For 15 point defects in crystals that contain zinc, the maximum shift of a host atom and gap between filled and empty levels were computed with LDA. The program used was SIESTA. The table summarises the results.

| crystal | crystal structure | defect | max. shift of a host atom (Å) | gap between filled and empty levels (eV) |
|---|---|---|---|---|
| MgZnO2 | Cm | O vacancy (site 5 of 6), cell of 23 atoms | 0.2 | 2.14 |
| MgZnCdTe3 | P3m1 | Zn-on-Mg antisite, cell of 24 atoms | 0.1 | 1.02 |
| Zn4SiGeO8 | I-4 | Zn interstitial, cell of 29 atoms | 2.3 | 1.42 |
| CdZnS2 | R3m | S vacancy (next to 1 Cd and 3 Zn), cell of 27 atoms | 1.1 | 1.94 |
| ZnBeSe2 | P3m1 | Be vacancy, cell of 35 atoms | 0.4 | 0.00 |
| Zn5CdTe3S3 | P3m1 | Te vacancy (next to 4 Zn), cell of 35 atoms | 0.7 | 0.00 |
| Zn3GeO4 | R3m | Zn vacancy (3-fold site), cell of 31 atoms | 1.8 | 0.79 |
| Mg2ZnCdO4 | P3m1 | Zn interstitial, cell of 33 atoms | 1.2 | 0.54 |
| Zn4SeS3 | P3m1 | S vacancy (site 1 of 3), cell of 31 atoms | 0.7 | 1.07 |
| ZnS | zinc blende | O interstitial, cell of 33 atoms | 0.6 | 2.14 |
| MgZnF4 | Cmmm | H interstitial, −2% biaxial strain in the (001) plane, cell of 25 atoms | 0.3 | 1.11 |
| ZnSe | wurtzite | Se vacancy, +2% biaxial strain in the (0001) plane, cell of 35 atoms | 0.9 | 1.55 |
| LiZnPS4 | I-4 | Li interstitial, cell of 36 atoms | 0.2 | 0.00 |
| MgZn2O3 | Cmc2_1 | O vacancy (site 2 of 3), cell of 23 atoms | 0.3 | 1.70 |
| ZnCd3Se4 | P-43m | Zn interstitial, cell of 33 atoms | 0.2 | 0.78 |

For the crystals listed, gap between filled and empty levels and maximum shift of a host atom appear to be unrelated. It is useful to divide the table into two groups. For the 5 crystals that contain oxygen, the mean maximum shift of a host atom is 1.2 Å. For the other crystals it is 0.5 Å.